Using SIESTA 5.4.2 at the AM05 level, we calculated the density of states near the Fermi level and mean nearest-neighbour distance of 13 crystals of space group Cmmm. The results are tabulated below. The calculations do not produce the mean atomic mass, which is determined by the formula of each crystal.

\begin{tabular}{lrrr}
\hline
crystal & DOS within 0.2 eV of the Fermi level (states/eV per atom) & mean atomic mass (u) & mean nearest-neighbour distance (Å) \\
\hline
Pt3Rh & 1.809 & 172.0 & 2.74 \\
FeNi2 & 0.812 & 57.7 & 2.46 \\
VSi & 0.725 & 39.5 & 2.47 \\
AgMo & 0.669 & 101.9 & 2.64 \\
TaNbMo2 & 0.661 & 116.4 & 2.74 \\
TiSi & 0.533 & 38.0 & 2.62 \\
VW3 & 0.479 & 150.6 & 2.65 \\
VSnS4 & 0.463 & 49.6 & 2.39 \\
Ti4CN3 & 0.350 & 30.7 & 2.11 \\
NbSiO4 & 0.205 & 30.8 & 1.83 \\
CaCd2S3 & 0.172 & 60.2 & 2.59 \\
SrCd2S3 & 0.132 & 68.1 & 2.62 \\
BaCd2S3 & 0.086 & 76.4 & 2.64 \\
\hline
\end{tabular}

The mean atomic mass and the mean nearest-neighbour distance broadly move together: crystals with a higher mean atomic mass mostly show a larger mean nearest-neighbour distance. Compare FeNi2 with TiSi: the former has the higher mean atomic mass, at 57.7 u against 38.0 u, but its mean nearest-neighbour distance of 2.46 Å is smaller than the 2.62 Å of TiSi. In the series CaCd2S3 2.59 Å, SrCd2S3 2.62 Å, BaCd2S3 2.64 Å, where only one element changes down a group, the mean nearest-neighbour distance rises at every step.